### Crystals of three elements, calculated net spin moment per atom and formation energy

For 12 crystals of three elements, the net spin moment per atom and formation energy were calculated at the PBEsol level in VASP 6.6.1. The results are tabulated below. The mean atomic mass was not a result of the calculations. It followed from the chemical formula.

```
crystal	structure	net moment per atom (μB)	mean atomic mass (u)	formation energy (eV/atom)
NaCrO2	C2/m	0.00	26.75	-1.96
TiVO4	Pmn2_1	0.17	27.13	-2.73
CuSiO3	R3c	0.20	27.93	-1.73
LiCu2F4	spinel	0.14	30.00	-1.72
TiRuO4	Pmn2_1	0.01	35.49	-2.11
MnCr2B2	P4/mbm	0.18	36.11	-0.49
CrInO3	Pnma	0.60	42.96	-1.80
Mn3Co3Si2	P-4m2	1.03	49.72	-0.30
Al2Co3Cu3	R-3m	0.37	52.68	-0.13
Fe2PbO4	Ama2	1.41	54.70	-1.10
MnCoIr	Imma	1.75	102.03	0.20
Fe4CoPt5	P4/mmm	1.51	125.77	-0.18
```

- Of all entries, MnCoIr had the largest net spin moment per atom (1.75 μB) and NaCrO2 the smallest (0.00 μB).
- Crystals with a higher mean atomic mass generally had a larger net spin moment per atom as well.
- Against the tendency, TiRuO4 shows a higher mean atomic mass than TiVO4 (35.49 u vs. 27.13 u), while its net spin moment per atom is smaller (0.01 μB vs. 0.17 μB).
- Averaged over the 4 crystals that contain cobalt, the net spin moment per atom was 1.17 μB. For the rest it was 0.34 μB.